Listed here are the density of states near the Fermi level and Fermi velocity of 10 crystals that contain nickel, as obtained from revPBE calculations run in Quantum ESPRESSO. Structural relaxation was done beforehand, with PBEsol. The mean atomic mass column needs no calculation, since it follows from the formula alone.

```
crystal,structure,DOS within 0.2 eV of the Fermi level (states/eV per atom),mean atomic mass (u),mean Fermi velocity (×10⁵ m/s)
NiReBi,half-Heusler,1.0,151.29,2.985
FeNiPt2,P-6m2,1.1,126.17,3.080
FeNiIr2,P-6m2,1.1,124.74,3.272
Ni2PdPt,Cmmm,1.5,104.72,2.666
CoNi2Pt,Pmmm,1.2,92.85,2.680
FeNi2Pt,Cmmm,1.0,92.08,2.885
CoNiCu,Imm2,1.1,60.39,2.418
FeCo2Ni,P-6m2,1.1,58.10,2.605
Al2NiRu,P4/mmm,0.3,53.43,5.341
TiNiSi2,P4/mmm,0.5,40.68,4.069
```

On the whole, a higher density of states near the Fermi level goes together with a lower Fermi velocity in this table. One exception is FeNiIr2. Its density of states near the Fermi level is higher than that of FeNi2Pt (1.1 states/eV per atom against 1.0 states/eV per atom), and still its Fermi velocity, at 3.272 ×10⁵ m/s, is higher than that of FeNi2Pt, at 2.885 ×10⁵ m/s. The Fermi velocity ranges from 2.418 ×10⁵ m/s for CoNiCu to 5.341 ×10⁵ m/s for Al2NiRu.